For this report, the band gap and effective electron mass of 10 crystals of three elements were calculated with MVS using VASP 6.6.1, and the results are collected in the following table. All calculations were done on structures that had previously been relaxed with r2SCAN. The mean atomic mass in the table is not a result of the calculations, since it follows directly from the chemical formula.

<table>
<tr><th>crystal</th><th>band gap (eV)</th><th>mean atomic mass (u)</th><th>electron mass (mₑ)</th></tr>
<tr><td>Si3SnO8 (P-4m2)</td><td>4.8</td><td>27.58</td><td>0.78</td></tr>
<tr><td>Sr3PbO4 (Pm-3m)</td><td>1.6</td><td>66.76</td><td>0.61</td></tr>
<tr><td>SrCaO2 (P-3m1)</td><td>3.9</td><td>39.92</td><td>0.59</td></tr>
<tr><td>SrCaO2 (R-3m)</td><td>4.0</td><td>39.92</td><td>0.53</td></tr>
<tr><td>LiGaS2 (I-42d)</td><td>4.2</td><td>35.20</td><td>0.42</td></tr>
<tr><td>NaGaS2 (I-42d)</td><td>4.0</td><td>39.21</td><td>0.33</td></tr>
<tr><td>MgCdO2 (I-42d)</td><td>1.9</td><td>42.18</td><td>0.29</td></tr>
<tr><td>NbRhPb (half-Heusler)</td><td>0.9</td><td>134.34</td><td>0.20</td></tr>
<tr><td>Cd5HgTe6 (P31m)</td><td>2.1</td><td>127.35</td><td>0.16</td></tr>
<tr><td>CdHg5Te6 (P31m)</td><td>1.2</td><td>156.75</td><td>0.10</td></tr>
</table>

There is a tendency in the table for a larger effective electron mass to go together with a lower mean atomic mass, even if not every crystal fits it. One exception can be seen when comparing Sr3PbO4 with NaGaS2. Although Sr3PbO4 has the larger effective electron mass (0.61 mₑ against 0.33 mₑ), its mean atomic mass of 66.76 u is higher than that of NaGaS2, which is 39.21 u. If the table is split into the 5 crystals that contain oxygen and the others, the mean effective electron mass is 0.56 mₑ for the first group and 0.24 mₑ for the second.